# Calculated ionisation energy, band gap and electron affinity of films that contain phosphorus

The table below lists the ionisation energy, band gap and electron affinity of 15 films that contain phosphorus, calculated with SCAN in VASP 6.6.1. The crystal structures used in these calculations had previously been relaxed with PBEsol.

| crystal | crystal structure | film | ionisation energy (eV) | band gap (eV) | electron affinity (eV) |
|---|---|---|---|---|---|
| BiP(11-20) | R3m | 10.2 Å | 4.67 | 0.372 | 4.3 |
| Cd2P3I(001) | C2/c | 7.4 Å | 4.90 | 0.339 | 4.6 |
| In3As2P(100) | Imm2 | 8.5 Å | 5.20 | 1.246 | 4.0 |
| Al5AsP4(100) | I-4 | 17.4 Å | 5.35 | 0.709 | 4.6 |
| Al3Sb2P(100) | Cmc2_1 | 12.5 Å | 5.37 | 1.437 | 3.9 |
| Ga3AsP2(100) | I-4m2 | 5.8 Å | 5.39 | 0.416 | 5.0 |
| Al2In3SbP4(010) | Cm | 6.2 Å | 5.45 | 0.715 | 4.7 |
| AlIn2AsP2(11-20) | P3m1 | 8.2 Å | 5.48 | 1.508 | 4.0 |
| GaIn4AsP4(010) | Cm | 4.1 Å | 5.56 | 1.912 | 3.7 |
| AlGa3AsP3(11-20) | R3m | 7.8 Å | 5.58 | 1.403 | 4.2 |
| PtP2(001) | Pa-3 | 5.7 Å | 5.62 | 0.635 | 5.0 |
| Al2Ga2InP5(100) | Imm2 | 3.9 Å | 5.68 | 1.998 | 3.7 |
| Al2GaInP4(11-20) | P3m1 | 9.8 Å | 5.73 | 1.838 | 3.9 |
| Al2SbP(11-20) | R3m | 4.1 Å | 5.76 | 2.069 | 3.7 |
| GaPO4(100) | I-4 | 7.4 Å | 8.97 | 3.669 | 5.3 |

- No crystal in the table exceeds the ionisation energy of GaPO4(100), which is 8.97 eV, and none falls below that of BiP(11-20), which is 4.67 eV.
- A larger band gap mostly goes together with a higher ionisation energy in this table.
- One departure from the trend concerns Al3Sb2P(100) and PtP2(001). With a band gap of 1.437 eV, Al3Sb2P(100) lies above PtP2(001) at 0.635 eV, but its ionisation energy, 5.37 eV, is lower than that of PtP2(001), 5.62 eV.